## Calculated Young's modulus and mean nearest-neighbour distance of crystals of space group P4/mmm

This table covers 9 crystals of space group P4/mmm. Their Young's modulus and mean nearest-neighbour distance were obtained from calculations with PET-OMAD-S in UPET 0.3.1.

| crystal | Young's modulus (GPa) | mean nearest-neighbour distance (Å) |
|---|---|---|
| YScIn2N4 | 268.59 | 2.28 |
| GaAlAs2 | 71.69 | 2.64 |
| WMoSe6 | 67.76 | 2.44 |
| ZrTi | 52.64 | 2.96 |
| Li2InAs | 44.41 | 2.75 |
| LiCu | 42.57 | 2.52 |
| Na2IBr | 25.66 | 3.09 |
| Rb3I2Br | 19.96 | 3.67 |
| Te | 17.62 | 3.14 |

Among the crystals listed, YScIn2N4 has the highest Young's modulus, at 268.59 GPa, and Te the lowest Young's modulus, at 17.62 GPa. As the mean nearest-neighbour distance increases, the Young's modulus tends to decrease. One departure from the trend concerns ZrTi and LiCu. The mean nearest-neighbour distance is 2.96 Å for ZrTi and 2.52 Å for LiCu, while the Young's modulus is 52.64 GPa and 42.57 GPa respectively, so the Young's modulus of ZrTi is higher.